### Crystals of space group P-3m1, band gap, effective hole mass and effective electron mass

For 11 crystals of space group P-3m1, band gap, effective hole mass and effective electron mass were calculated with GLLB-SC in GPAW, and the table gives the results. The crystal structures were relaxed beforehand with PBEsol. The mean atomic masses are fixed by the formulas and were not calculated.

| crystal | band gap (eV) | hole mass (mₑ) | electron mass (mₑ) | mean atomic mass (u) |
|---|---|---|---|---|
| Ca2PbF6 | 7.7 | 2.455 | 1.154 | 44.59 |
| BaCa2S3 | 4.0 | 0.600 | 0.460 | 52.28 |
| NaAgCl2 | 3.5 | 1.433 | 0.470 | 50.44 |
| Mg3AsP | 2.4 | 0.320 | 0.349 | 35.76 |
| BaCa2Sb2 | 2.4 | 0.569 | 0.534 | 92.20 |
| Sc2GaN3 | 2.3 | 0.790 | 0.452 | 33.61 |
| BaMg2As2 | 2.3 | 0.331 | 0.387 | 67.16 |
| BaMg2Sb2 | 1.8 | 0.275 | 0.344 | 85.89 |
| CaMg2Bi2 | 1.4 | 0.165 | 0.071 | 101.33 |
| BaZn2P2 | 1.2 | 0.242 | 0.161 | 66.01 |
| GaIn2N3 | 1.1 | 0.676 | 0.108 | 56.90 |

- As a rule, though not in every case, the crystals with a larger band gap also have a larger effective electron mass.
- BaCa2S3 and BaCa2Sb2 go against this tendency. The band gap of BaCa2S3 is 4.0 eV and that of BaCa2Sb2 is 2.4 eV, but the effective electron mass of BaCa2S3, 0.460 mₑ, is smaller than that of BaCa2Sb2, 0.534 mₑ.
- At the ends of the effective electron mass range stand CaMg2Bi2, with 0.071 mₑ, and Ca2PbF6, with 1.154 mₑ.